This entry collects the defect formation energy and maximum shift of a host atom of 11 silicon vacancies. The values are results of r2SCAN calculations performed with the unnamed code.

| crystal | crystal structure | defect | defect formation energy (eV) | max. shift of a host atom (Å) |
|---|---|---|---|---|
| Si4GeC2 | R3m | Si vacancy (site 4 of 8), cell of 41 atoms | -0.14 | 0.49 |
| SiC | C2/m | Si vacancy (4-fold site), cell of 47 atoms | 2.42 | 0.46 |
| Si6GeSnC6 | R3m | Si vacancy (site 3 of 6), cell of 41 atoms | 6.26 | 0.44 |
| Si5GeC4 | Imm2 | Si vacancy (next to 2 C), cell of 29 atoms | 0.78 | 0.41 |
| WSiGe | C2/m | Si vacancy, cell of 35 atoms | 2.25 | 0.18 |
| TiNb2MoSi8 | C222 | Si vacancy (next to 1 Mo, 3 Nb, 9 Si and 1 Ti), cell of 23 atoms | 1.71 | 0.16 |
| Ti8Si7Ge | Pmmm | Si vacancy (site 2 of 5), cell of 31 atoms | 1.79 | 0.16 |
| Mo3Si5Ge | Fmm2 | Si vacancy (next to 3 Ge, 5 Mo and 2 Si), cell of 26 atoms | 2.68 | 0.15 |
| Co3NiSi4 | R3 | Si vacancy (next to 6 Co, 1 Ni and 6 Si), cell of 31 atoms | 1.32 | 0.12 |
| Co3Ni2Si10 | R-3m | Si vacancy (site 2 of 5), cell of 44 atoms | 2.14 | 0.11 |
| Y2AlSi2 | Immm | Si vacancy, cell of 34 atoms | 1.93 | 0.04 |

The values of defect formation energy lie between -0.14 eV, found for the Si vacancy in Si4GeC2, and 6.26 eV, found for the Si vacancy in Si6GeSnC6. For the crystals listed, knowledge of the maximum shift of a host atom gives little indication of the defect formation energy.

Only neutral defects are treated, and the pure elements serve as the reservoirs with which atoms are exchanged.